## Calculated minimum direct gaps for crystals that contain germanium

For 9 crystals that contain germanium, the minimum direct gaps were calculated with RPBE using ABINIT, and the results are collected in the table below. The crystal structures had been relaxed with PBEsol before these calculations were carried out. No calculation was needed for the mean atomic mass, which is obtained from the formula.

| crystal | structure | minimum direct gap (eV) | mean atomic mass (u) |
|---|---|---|---|
| Si7Ge | Pmm2 | 0.73 | 34 |
| GeSnO4 | Cmmm | 1.08 | 43 |
| Hf3GeO8 | P-4m2 | 1.32 | 61 |
| Si4Ge | R3m | 1.35 | 37 |
| HfGeO4 | Cmmm | 1.82 | 53 |
| HfGeO3 | cubic perovskite | 1.97 | 60 |
| TiGeO3 | cubic perovskite | 2.26 | 34 |
| GeSnO3 | cubic perovskite | 2.53 | 48 |
| Si3GeO8 | C2 | 5.00 | 24 |

Si3GeO8 has the largest minimum direct gap in the table, at 5.00 eV, whereas the smallest minimum direct gap belongs to Si7Ge, at 0.73 eV. No clear trend links the mean atomic mass to the minimum direct gap in these results.